# Gap between filled and empty levels and maximum atomic spin moment of point defects in crystals that contain magnesium

Using CP2K 2026.2, I obtained the gap between filled and empty levels and maximum atomic spin moment of 9 point defects in crystals that contain magnesium at the PBE level. These calculated values are listed in the table. The structures used here had been relaxed with LDA in advance.

\begin{tabular}{lrrrr}
\hline
crystal & crystal structure & defect & gap between filled and empty levels (eV) & max. spin moment of an atom (μB) \\
\hline
Mg3ZnO4 & R-3m & Zn vacancy, cell of 31 atoms & 0.000 & 0.26 \\
Mg2SiGeO6 & R3 & Cu-doped, cell of 40 atoms & 0.000 & 0.65 \\
Mg2TiGeO6 & R3 & Mg vacancy (site 1 of 2), cell of 39 atoms & 0.000 & 0.25 \\
Mg2NbAlO6 & R3 & Ge-doped, cell of 40 atoms & 0.225 & 0.26 \\
Mg2SiGeN4 & Pc & N vacancy (site 4 of 4), cell of 31 atoms & 0.386 & 0.41 \\
MgSiN2 & Pna2\_1 & C-doped, cell of 32 atoms & 0.507 & 0.68 \\
MgGeN2 & Pna2\_1 & C-doped, cell of 32 atoms & 0.801 & 0.76 \\
Mg3Zn2O5 & C2/m & Cu-doped, cell of 30 atoms & 1.085 & 0.70 \\
MgZnO2 & P3m1 & Cu-doped, cell of 36 atoms & 1.111 & 0.74 \\
\hline
\end{tabular}

In this set, the maximum atomic spin moment is largest for C-doped MgGeN2 and smallest for the Mg vacancy in Mg2TiGeO6, at 0.76 μB and 0.25 μB respectively. The gap between filled and empty levels and the maximum atomic spin moment broadly go together in this table. A larger gap between filled and empty levels usually comes with a larger maximum atomic spin moment. I find a departure from this tendency in Ge-doped Mg2NbAlO6 and Cu-doped Mg2SiGeO6. The gap between filled and empty levels is 0.225 eV for Ge-doped Mg2NbAlO6 and 0.000 eV for Cu-doped Mg2SiGeO6, so it is larger for Ge-doped Mg2NbAlO6, yet the maximum atomic spin moment of Ge-doped Mg2NbAlO6, 0.26 μB, is smaller than the 0.65 μB of Cu-doped Mg2SiGeO6.